**A table of mean nearest-neighbour distance, density and band gap for crystals of space group Pmn2_1 that contain oxygen**

For 15 crystals of space group Pmn2_1 that contain oxygen, the mean nearest-neighbour distance, density and band gap were computed with r2SCAN. The program used was VASP. The table summarises the results. The mean atomic mass is included for comparison. It is fixed by the formula and is not a computed result.

| crystal | mean atomic mass (u) | mean nearest-neighbour distance (Å) | density (g/cm³) | band gap (eV) |
|---|---|---|---|---|
| ZrNbO4 | 41 | 2.04 | 5.538 | 0.00 |
| CdCu2SiO4 | 41 | 1.79 | 5.789 | 0.00 |
| NbRuO4 | 43 | 1.93 | 6.322 | 0.00 |
| CdBi2O6 | 70 | 2.12 | 8.100 | 0.29 |
| YTi2CuO6 | 34 | 1.93 | 5.190 | 0.77 |
| YTi2AuO6 | 48 | 1.95 | 6.647 | 1.49 |
| YTi2AgO6 | 39 | 1.99 | 5.735 | 1.71 |
| MgZnO2 | 30 | 1.97 | 4.273 | 2.38 |
| ZrGeO4 | 38 | 1.94 | 5.677 | 2.60 |
| CdSeO4 | 43 | 1.75 | 5.192 | 2.83 |
| HfSnO4 | 60 | 2.07 | 8.139 | 3.05 |
| LaIn2BiO6 | 67 | 2.19 | 8.019 | 3.33 |
| GaHO2 | 26 | 1.38 | 5.405 | 4.05 |
| ZrHfO4 | 56 | 2.09 | 7.307 | 4.27 |
| CsK3P2O6F2 | 32 | 1.90 | 2.993 | 5.12 |

As we go down the group in the series YTi2CuO6 0.77 eV, YTi2AgO6 1.71 eV, YTi2AuO6 1.49 eV, the band gap does not follow a steady trend. The mean atomic mass does not follow the band gap in any clear way here.